### Table of density of states near the Fermi level and work function for films that contain silicon

Each of the 17 films that contain silicon in this table comes with its density of states near the Fermi level and work function, as calculated with PBE in CP2K. For the geometry, an earlier relaxation with PBEsol was used.

```
crystal           crystal structure    film  DOS within 0.2 eV of the Fermi level (states/eV per atom)  work function (eV)
Pt2SiGe(100)                   Pmma   7.3 Å                                                       0.27                4.92
NiPtSi(100)                   I-4m2   9.7 Å                                                       0.43                5.02
TiSi(010)                      Cmmm   8.3 Å                                                       0.83                3.59
Ti3Co2NiSi3(110)               Amm2   6.9 Å                                                       0.84                4.20
Co2PtSi6(001)                  Immm  11.4 Å                                                       0.47                4.89
PdSi(100)                      Pnma   8.3 Å                                                       0.39                4.86
Ni7RuSi4(100)                  C2/m   5.1 Å                                                       0.95                4.33
ZrTiSi4(110)                   F222   6.4 Å                                                       0.53                4.05
CoNi2Si6(10-10)               P-3m1   6.5 Å                                                       0.51                4.79
LuOs2Si2(100)                I4/mmm   6.2 Å                                                       0.76                4.38
ZrCo2Si2(100)                I4/mmm   7.4 Å                                                       1.01                4.54
NiPtSiGe(100)                Pmn2_1   7.0 Å                                                       0.47                4.83
CaMnSi(100)                  P4/nmm   9.7 Å                                                       0.73                3.40
CoRuSi4(110)                   C2/m  10.7 Å                                                       0.41                4.83
VSi2(0001)                   P6_222  12.6 Å                                                       0.82                4.24
Si4GeC(100)                    Imm2   7.2 Å                                                       0.27                4.70
TiNbSi4(010)                   Amm2   5.3 Å                                                       0.66                4.65
```

Averaged over the 3 crystals that contain germanium, the density of states near the Fermi level is 0.34 states/eV per atom. Averaged over all the others, it is 0.67 states/eV per atom. Here density of states near the Fermi level and work function pull in opposite directions. Where the density of states near the Fermi level is higher, the work function is usually smaller. Compare ZrCo2Si2(100) with CaMnSi(100). ZrCo2Si2(100) has a higher density of states near the Fermi level, 1.01 states/eV per atom against 0.73 states/eV per atom, and still its work function, at 4.54 eV, is larger than that of CaMnSi(100), at 3.40 eV.